# Volume per atom, Debye temperature, longitudinal speed of sound and formation energy: calculated values for crystals of space group Pmmn

The 6 crystals of space group Pmmn in this table are compared by volume per atom, Debye temperature, longitudinal speed of sound and formation energy. The calculations used SevenNet-l3i5 and were run in SevenNet.

| crystal | volume per atom (Å³) | elastic Debye temperature (K) | longitudinal speed of sound (km/s) | formation energy (eV/atom) |
|---|---|---|---|---|
| Ta3AgO8 | 14.65 | 219 | 3.6 | −2.473 |
| CoPdSi2 | 12.57 | 315 | 4.5 | −0.336 |
| NiPd | 13.20 | 356 | 5.1 | 0.050 |
| Ni3Pd | 12.07 | 343 | 5.2 | 0.010 |
| Hf2SiSnO8 | 11.41 | 551 | 6.8 | −2.732 |
| TaNbC2 | 11.35 | 568 | 7.0 | −0.583 |

Sorted by longitudinal speed of sound, the crystals fall roughly into the same order by Debye temperature. A higher longitudinal speed of sound usually comes with a higher Debye temperature. Ni3Pd and NiPd run against this tendency. Although the longitudinal speed of sound of Ni3Pd is higher, 5.2 km/s as against 5.1 km/s, its Debye temperature (343 K) is lower than that of NiPd (356 K). No crystal in the table exceeds the longitudinal speed of sound of TaNbC2, which is 7.0 km/s, and none falls below that of Ta3AgO8, which is 3.6 km/s.